# Computed band gaps of crystals of space group P3m1 that contain selenium

The table lists the band gaps of 11 crystals of space group P3m1 that contain selenium, calculated with PBE in FLEUR MaX-R8.1. The crystal structures were relaxed with PBEsol before these calculations. The column for mean atomic mass is derived from the formula of each crystal and involves no calculation.

| crystal | mean atomic mass (u) | band gap (eV) |
|---|---|---|
| CdHg2PbSe4 | 129.6 | 0.292 |
| Hg4TeSe3 | 145.9 | 0.000 |
| HgCdSe2 | 117.7 | 0.000 |
| HgPbSe2 | 141.4 | 0.405 |
| Mg3TeSe2 | 59.7 | 1.717 |
| Mn2PdSe2S | 67.7 | 0.000 |
| Zn2BeSeS2 | 47.1 | 2.141 |
| MgCdHgSe3 | 95.7 | 0.306 |
| Zn3SeS2 | 56.5 | 1.621 |
| ZnHgSe2 | 106.0 | 0.000 |
| Cd4SeS3 | 78.1 | 0.812 |

There is an inverse tendency: where the mean atomic mass is higher, the band gap is usually smaller. One exception is HgPbSe2 compared with Mn2PdSe2S. Its mean atomic mass of 141.4 u exceeds the 67.7 u of Mn2PdSe2S, while its band gap of 0.405 eV is larger than the 0.000 eV of Mn2PdSe2S. Averaged over the 6 crystals that contain mercury, the band gap is 0.167 eV. For the rest of the table the mean is 1.258 eV.